### Calculated density, mean nearest-neighbour distance and formation energy for crystals that contain zinc

For 14 crystals that contain zinc, the table gives the density, mean nearest-neighbour distance and formation energy as calculated with PBE in VASP 6.6.1.

| crystal | density (g/cm³) | mean nearest-neighbour distance (Å) | formation energy (eV/atom) |
|---|---|---|---|
| ZnInAg6 (P4/mmm) | 9.523 | 2.90 | -0.032 |
| MgZnF4 (I4_1/a) | 3.953 | 1.97 | -2.835 |
| MgZnCdO3 (Cm) | 5.049 | 2.03 | -1.692 |
| Zn2PbSe2S (P-3m1) | 6.782 | 2.73 | -0.424 |
| ZnAl2Ni (P2_1/m) | 5.150 | 2.47 | -0.240 |
| MgZn2SeS2 (I-4m2) | 3.709 | 2.41 | -0.965 |
| ZnCo3F8 (P2/m) | 4.529 | 2.03 | -1.875 |
| Zn2Cd2HgSe4S (Cm) | 5.660 | 2.53 | -0.561 |
| MgZn2Cd2S5 (R3m) | 3.885 | 2.43 | -0.834 |
| Zn2CuSnO4 (C2/m) | 5.876 | 1.96 | -1.056 |
| ZnGaAgAs2 (P2/m) | 6.424 | 2.69 | 0.112 |
| YZn2Cu (Heusler) | 6.723 | 2.83 | -0.224 |
| Zn3AlGa4 (Imm2) | 5.642 | 2.49 | 0.051 |
| Hf2Zn3Rh3 (P4mm) | 11.189 | 2.74 | -0.542 |

A larger mean nearest-neighbour distance tends to go with a higher formation energy. One exception is Hf2Zn3Rh3 compared with Zn3AlGa4: a larger mean nearest-neighbour distance (2.74 Å against 2.49 Å), but a lower formation energy (-0.542 eV/atom against 0.051 eV/atom). YZn2Cu also deviates. Its mean nearest-neighbour distance of 2.83 Å is larger than the 2.69 Å of ZnGaAgAs2, but its formation energy of -0.224 eV/atom is lower than the 0.112 eV/atom of ZnGaAgAs2. Volumes from PBE tend to be slightly too large, which makes the densities slightly too low.